## Point defects in crystals that contain nitrogen: change in volume per atom and substitution energy

This table covers change in volume per atom and substitution energy for 15 point defects in crystals that contain nitrogen. The numbers come from calculations. They were run in VASP with PBEsol.

| crystal | crystal structure | defect | change in volume (%) | substitution energy (eV) |
|---|---|---|---|---|
| NbW2CN2 | P-6m2 | Bi-doped, −2.4% biaxial strain in the (0001) plane, cell of 24 atoms | 2.2 | 7.764 |
| TiN | rock salt | As-doped, cell of 32 atoms | 5.0 | 5.947 |
| BN | Cmc2_1 | C-doped, +1% biaxial strain in the (11-20) plane, cell of 32 atoms | 0.2 | 4.603 |
| Li3BN2 | I4_1/amd | C-doped, cell of 24 atoms | 2.9 | 4.193 |
| Sc2InN3 | P-3m1 | C-doped, cell of 24 atoms | 0.9 | 3.615 |
| Sc5In2N7 | Immm | Hg-doped, cell of 28 atoms | 0.9 | 3.133 |
| Sc4Al2GaInN8 | P2/m | Ge-doped, cell of 32 atoms | 1.2 | 3.072 |
| Ga2InN3 | P3m1 | Hg-doped, cell of 24 atoms | 0.3 | 3.061 |
| Nb2N | P-31m | F-doped, cell of 27 atoms | 1.2 | 2.763 |
| TaCr3CN3 | P3m1 | Si-doped, cell of 32 atoms | 3.3 | 2.483 |
| Zr3TiN4 | P4/mmm | C-doped, cell of 32 atoms | 0.5 | 1.879 |
| TaNbN2 | P-6m2 | W-doped, cell of 48 atoms | -0.3 | 1.631 |
| LaTiNO2 | I2_12_12_1 | Y-doped, cell of 30 atoms | -0.9 | 0.230 |
| Sc5AlN6 | C2/m | Ti-doped, cell of 24 atoms | -2.0 | 0.018 |
| Zr3CN2 | P-3m1 | Hf-doped, cell of 24 atoms | -0.4 | -0.118 |

The top value of the change in volume per atom belongs to As-doped TiN: 5.0 %. The bottom value belongs to Ti-doped Sc5AlN6: -2.0 %. Compare the substitution energy with the change in volume per atom. Crystals with a higher substitution energy mostly have a larger change in volume per atom too. This is a tendency, not a rule. Not every pair fits. C-doped BN has the higher substitution energy, 4.603 eV compared with 2.483 eV for Si-doped TaCr3CN3. Its change in volume per atom, 0.2 %, is smaller than the 3.3 % of Si-doped TaCr3CN3. Each defect is neutral. The energies assume that atoms go to or come from the pure elements.